Calculated density, mean nearest-neighbour distance and band gap of crystals that contain oxygen

Below are 14 crystals that contain oxygen. Their density, mean nearest-neighbour distance and band gap come from WC calculations run in SIESTA. Mean atomic masses are given for comparison. They follow from the formula and are not an output of the calculations. WC usually gives band gaps that are smaller than those measured.

| crystal | density (g/cm³) | mean atomic mass (u) | mean nearest-neighbour distance (Å) | band gap (eV) |
|---|---|---|---|---|
| ZrHfO4 (Cmmm) | 7.3 | 56 | 2.08 | 3.5 |
| KNa3O2 (Pn-3m) | 2.4 | 23 | 2.52 | 1.5 |
| SrVO3 (cubic perovskite) | 5.6 | 37 | 2.07 | 0.0 |
| MgZnO2 (P-6m2) | 4.5 | 30 | 2.01 | 1.3 |
| ScBiO3 (R3c) | 7.4 | 60 | 2.12 | 2.9 |
| ZrTiO4 (P-4m2) | 5.4 | 34 | 1.99 | 2.4 |
| AgO2 (Fd-3m) | 5.2 | 47 | 2.09 | 0.0 |
| Mn6O (P-31m) | 8.3 | 49 | 1.93 | 0.0 |
| LaTaO4 (I-4m2) | 6.6 | 64 | 2.03 | 2.2 |
| MgO2 (Pa-3) | 3.2 | 19 | 1.70 | 3.7 |
| GeO2 (Fd-3m) | 2.7 | 35 | 1.74 | 2.1 |
| MgZnO2 (R3m) | 4.2 | 30 | 1.98 | 1.7 |
| Sr2TaBiO6 (Pmm2) | 6.6 | 66 | 2.09 | 1.7 |
| Ti2SnPbO6 (I4mm) | 6.8 | 52 | 1.99 | 1.2 |

Knowing the mean nearest-neighbour distance of a crystal in this set says little about its band gap. With a mean nearest-neighbour distance of 2.07 Å for SrVO3 and 2.09 Å for Sr2TaBiO6, the two are close in mean nearest-neighbour distance. Their band gaps, 0.0 eV and 1.7 eV, are not.